Fermi velocity and density of states near the Fermi level of crystals of two elements

We calculate the Fermi velocity and density of states near the Fermi level of 12 crystals of two elements. We use LDA+SOC and run the calculations in Elk. The table below shows the results. Before these calculations we relax all structures with PBE. No calculation gives the mean atomic mass. We take it from the formula.

```
crystal	structure	mean Fermi velocity (×10⁵ m/s)	DOS within 0.2 eV of the Fermi level (states/eV per atom)	mean atomic mass (u)
VN	rock salt	4.3	0.838	32.5
ZrN	rock salt	10.0	0.340	52.6
AlRu	CsCl type	5.5	0.794	64.0
NaIn	Fd-3m	6.9	0.271	68.9
NaSb	Fd-3m	4.3	0.519	72.4
Sr3Cd	Fm-3m	2.7	1.016	93.8
Sr3In	Fm-3m	3.5	0.794	94.4
HfN	rock salt	10.6	0.309	96.2
NaAu	Fd-3m	7.1	0.321	110.0
NaTl	Fd-3m	5.3	0.303	113.7
ScBi	rock salt	5.7	0.230	127.0
GePb	zinc blende	7.9	0.176	139.9
```

- The Fermi velocity of HfN is 10.6 ×10⁵ m/s. This is the highest value here. The lowest value belongs to Sr3Cd, at 2.7 ×10⁵ m/s.
- Crystals with a higher Fermi velocity mostly have a lower density of states near the Fermi level.
- ScBi has a Fermi velocity of 5.7 ×10⁵ m/s and a density of states near the Fermi level of 0.230 states/eV per atom. ZrN has a higher Fermi velocity, 10.0 ×10⁵ m/s. Its density of states near the Fermi level, 0.340 states/eV per atom, is nonetheless higher. This pair goes against the trend.
- The 3 crystals that contain nitrogen have a mean Fermi velocity of 8.3 ×10⁵ m/s. The others have a mean of 5.4 ×10⁵ m/s.